Computed values of minimum direct gaps, crystals that contain tellurium

This table holds the calculated minimum direct gaps of 9 crystals that contain tellurium. The calculations were done in FLEUR at the PBEsol level. Before these calculations, all structures were relaxed with r2SCAN. Keep in mind that the mean atomic mass comes from the chemical formula, not from the calculations.

```
crystal             minimum direct gap (eV)  mean atomic mass (u)
Ca2TeS (R-3m)                         2.194                 59.95
ZnTe (P6_3mc)                         1.135                 96.49
Pb5Te2Se3 (R-3m)                      0.466                152.81
LaCuTeO (P4/nmm)                      1.125                 86.51
Na2TeBr6 (Fm-3m)                      2.109                 72.56
Ge3Te2Se (P-3m1)                      0.301                 92.01
YAgTe2 (P-42_1m)                      0.795                112.99
Mg2AlAuTe4 (I-42m)                    1.113                 97.87
GeTe (rock salt)                      0.313                100.11
```

Ca2TeS has the largest minimum direct gap of all entries (2.194 eV), while Ge3Te2Se has the smallest (0.301 eV). The minimum direct gap and the mean atomic mass tend to move in opposite directions: where the minimum direct gap is larger, the mean atomic mass is usually lower. An exception: YAgTe2 has a minimum direct gap of 0.795 eV and Ge3Te2Se one of 0.301 eV, so the minimum direct gap of YAgTe2 is larger. Even so, the mean atomic mass of YAgTe2 (112.99 u) is higher than that of Ge3Te2Se (92.01 u).